For 12 crystals that contain aluminium, the table gives the mean nearest-neighbour distance, band gap and formation energy that VASP yields at the PBE+D3(BJ) level.

| crystal | mean nearest-neighbour distance (Å) | band gap (eV) | formation energy (eV/atom) |
|---|---|---|---|
| AlBiO3 (R3c) | 1.9813 | 2.83 | -2.20 |
| Al2SbPO8 (P222) | 1.7252 | 2.81 | -1.94 |
| AlCuTe2 (I-42d) | 2.5800 | 1.24 | -0.25 |
| AlB3P2N2 (P2_1/m) | 1.7149 | 0.93 | -0.29 |
| LiAlBr4 (P-4m2) | 2.4853 | 0.72 | -1.18 |
| AlB6SbN6 (Fmm2) | 1.5230 | 0.00 | -0.59 |
| AlAuO2 (P3m1) | 1.8953 | 0.00 | -1.34 |
| AlB6Sb7 (Fmm2) | 2.1722 | 0.00 | 0.87 |
| AlB3Sb4 (C2/m) | 2.2188 | 0.00 | 0.42 |
| AlB2As3 (P-6m2) | 2.0947 | 0.00 | 0.29 |
| AlB6P7 (Fmm2) | 1.8725 | 0.00 | 0.09 |
| AlB6As7 (Fmm2) | 1.9735 | 0.00 | 0.46 |

At 0.87 eV/atom, the formation energy of AlB6Sb7 exceeds that of every other crystal here, and at -2.20 eV/atom, the formation energy of AlBiO3 falls below all the rest. Crystals with a higher formation energy mostly have a smaller band gap.

An exception is AlCuTe2, whose formation energy of -0.25 eV/atom is higher than that of AlAuO2 (-1.34 eV/atom), while its band gap, 1.24 eV, is larger than that of AlAuO2, 0.00 eV. Averaged over the 3 crystals that contain oxygen, the formation energy comes to -1.83 eV/atom, against -0.02 eV/atom for the rest.

Calculations of this kind do not show whether all of these crystals can be made, and some of them exist only on paper.